We calculated the band gaps of 6 crystals of space group I4/mmm with AM05, using ABINIT, and collect the results here. We took the structures as relaxed with r2SCAN and did not relax them again. Unlike the other columns, the mean atomic mass is taken from the formula rather than calculated.

| crystal | mean atomic mass (u) | band gap (eV) |
|---|---|---|
| SrO2 | 40 | 2.9 |
| CaO2 | 24 | 2.8 |
| BaO2 | 56 | 2.2 |
| Sc3InN4 | 38 | 0.6 |
| TiTa2W2C5 | 84 | 0.0 |
| TiTa2Mo2C5 | 66 | 0.0 |

On the whole, a larger band gap goes with a lower mean atomic mass, but not in every case. One exception is SrO2, with a band gap of 2.9 eV and a mean atomic mass of 40 u, compared with CaO2, with a band gap of 2.8 eV and a mean atomic mass of 24 u. Its band gap is larger, but its mean atomic mass is higher. Along CaO2 2.8 eV, SrO2 2.9 eV, BaO2 2.2 eV, where one element moves down its group, the band gap shows no steady trend. The mean band gap is 2.6 eV for the 3 crystals that contain oxygen and 0.2 eV for all others.